Here are the c-axis product of resistivity and mean free path, lattice parameter a and basal-plane Drude plasma energy for 8 crystals of space group P-3m1 that contain nitrogen. All values were calculated with r2SCAN, using the unnamed code.

| crystal | c-axis product of resistivity and mean free path (×10⁻¹⁶ Ω m²) | a (Å) | basal-plane Drude plasma energy (eV) |
|---|---|---|---|
| Zr2WN3 | 8.5 | 3.20 | 7.244 |
| Hf2NbCN2 | 15.2 | 3.21 | 6.926 |
| Hf2TaC2N | 23.3 | 3.22 | 6.204 |
| Zr2TaC2N | 17.0 | 3.25 | 6.131 |
| Hf3C2N | 26.5 | 3.26 | 5.985 |
| Zr3C2N | 25.8 | 3.30 | 5.636 |
| Ti3C2N | 19.2 | 3.04 | 5.482 |
| TiTaN2 | 15.2 | 2.92 | 5.381 |

The smallest c-axis product of resistivity and mean free path belongs to Zr2WN3, at 8.5 ×10⁻¹⁶ Ω m². The largest belongs to Hf3C2N, at 26.5 ×10⁻¹⁶ Ω m². There is a general tendency for the lattice parameter a and the c-axis product of resistivity and mean free path to rise together, though not in every case. Hf2NbCN2 and Ti3C2N go against this. The lattice parameter a of Hf2NbCN2 is larger (3.21 Å against 3.04 Å), but its c-axis product of resistivity and mean free path is smaller than that of Ti3C2N (15.2 ×10⁻¹⁶ Ω m² against 19.2 ×10⁻¹⁶ Ω m²). The lattice parameter a is almost the same for Hf2NbCN2 and Hf2TaC2N, 3.21 Å and 3.22 Å, while the c-axis product of resistivity and mean free path differs clearly, 15.2 ×10⁻¹⁶ Ω m² against 23.3 ×10⁻¹⁶ Ω m².